Computed bulk modulus, mean nearest-neighbour distance, Young's modulus and density of selected crystals that contain antimony

The table below lists the bulk modulus, mean nearest-neighbour distance, Young's modulus and density of 11 crystals that contain antimony, all calculated with PET-MAD-S 1.6+D3(BJ) in UPET.

```
crystal      structure  bulk modulus (GPa)  mean nearest-neighbour distance (Å)  Young's modulus (GPa)  density (g/cm³)
AgSbO3           Fd-3m               142.7                                 2.09                 180.44            6.805
In5SbAs4         I-4m2                54.5                                 2.65                  61.37            5.665
Li6SbAs         P4/nmm                38.0                                 2.68                  75.92            3.252
Sb8Te3Se2S7         Pm                23.8                                 2.58                  26.95            5.220
Ga5SbAs4           R3m                62.1                                 2.46                  95.83            5.416
AlSb          wurtzite                53.1                                 2.66                  69.08            4.245
Sb4Te2Se3S          Pm                33.4                                 2.79                  48.42            5.914
Sb2SeSI2        Pmn2_1                20.5                                 2.74                  28.17            5.429
Sb4Te4SeS           Cm                33.2                                 2.88                  47.45            6.099
Al4SbAs2P         Aem2                66.3                                 2.45                  96.65            3.633
Cd2SbPS6            Cm                30.6                                 2.29                  42.83            4.094
```

- Crystals whose Young's modulus is higher mostly turn out to have a higher bulk modulus as well.
- One exception concerns Li6SbAs and In5SbAs4. The Young's modulus is higher for Li6SbAs (75.92 GPa) than for In5SbAs4 (61.37 GPa), while the bulk modulus of Li6SbAs, at 38.0 GPa, is lower than that of In5SbAs4, at 54.5 GPa.
- Of the crystals in the table, AgSbO3 has the highest bulk modulus (142.7 GPa) and Sb2SeSI2 has the lowest bulk modulus (20.5 GPa).
- Taking the 5 crystals that contain sulfur on their own gives a mean bulk modulus of 28.3 GPa, while the rest of the table averages 69.5 GPa.

Whether each of these crystals can be made is not something this type of calculation can show, and some of them exist only on paper.